# Table of minimum direct gap, surface energy and electron affinity for films with (010) faces that contain sulfur

The minimum direct gap, surface energy and electron affinity given here for 10 films with (010) faces that contain sulfur come from LDA calculations in GPAW 26.7.0.

| crystal | crystal structure | film | minimum direct gap (eV) | surface energy (J/m²) | electron affinity (eV) |
|---|---|---|---|---|---|
| ZnCdHgS3(010) | Imm2 | 4.0 Å | 1.645 | 0.4 | 4.2 |
| PdPtSe2S2(010) | P2_1/c | 5.6 Å | 0.380 | 1.0 | 5.1 |
| ZnCd2SeS2(010) | Cm | 8.0 Å | 1.656 | 0.5 | 4.4 |
| La2S3(010) | Pnma | 6.1 Å | 1.765 | 1.0 | 3.5 |
| Bi3SbTe4S2(010) | Cm | 8.4 Å | 0.474 | 0.5 | 4.5 |
| HfSnS3(010) | Pnma | 5.5 Å | 1.482 | 0.8 | 4.4 |
| ZnCd2Te2S(010) | Imm2 | 4.3 Å | 1.189 | 0.4 | 4.0 |
| BaSnS2(010) | P2_1/c | 5.9 Å | 1.976 | 0.3 | 2.2 |
| BiSb3Te4S2(010) | Cm | 8.3 Å | 0.917 | 0.4 | 4.3 |
| ZrPbS3(010) | Pnma | 7.4 Å | 1.516 | 0.6 | 4.6 |

The minimum direct gap ranges from 0.380 eV for PdPtSe2S2(010) to 1.976 eV for BaSnS2(010). The minimum direct gap mostly falls as the electron affinity rises, being smaller in crystals whose electron affinity is larger.

ZnCd2SeS2(010) and ZnCd2Te2S(010) run against the tendency. ZnCd2SeS2(010) has the larger electron affinity, 4.4 eV against 4.0 eV, yet the larger minimum direct gap, 1.656 eV against 1.189 eV. Averaged over the 3 crystals that contain tellurium, the minimum direct gap is 0.860 eV. Over the others it is 1.489 eV.